### Computed Poisson's ratio, static permittivity and electronic permittivity across crystals of space group P1

The table below lists the Poisson's ratio, static permittivity and electronic permittivity of 13 crystals of space group P1, all calculated with PBEsol in the unnamed plane-wave code.

```
crystal       Poisson's ratio  static relative permittivity  electronic relative permittivity
TiGe3N4O2                0.24                             8                              4.55
Ge3SnSe2S6               0.25                            10                              6.54
GeSn3Se2S6               0.26                            10                              6.42
TaV3O10                  0.26                            38                              7.57
CsK3Tl4O4                0.27                            11                              5.16
Mg4Si2GeSnN8             0.27                             9                              4.94
MgGa2Te3Se               0.27                            12                              8.75
KNaLi6Pb2O8              0.29                            13                              3.96
Na2H6SeSO10              0.29                             6                              2.33
Zr2HfSi3N8               0.30                            21                              7.04
ZnBe2Cd3Te6              0.31                            11                              8.52
ScAlCu2SeS3              0.36                            12                              8.46
Ag2H6SeSO10              0.38                             8                              2.95
```

Looking at the Poisson's ratio, the extremes are Ag2H6SeSO10 at 0.38 and TiGe3N4O2 at 0.24. Comparing the Poisson's ratio with the static permittivity row by row, no consistent pattern shows up. For the 4 crystals that contain germanium, the mean Poisson's ratio is 0.26. The rest of the table averages 0.30.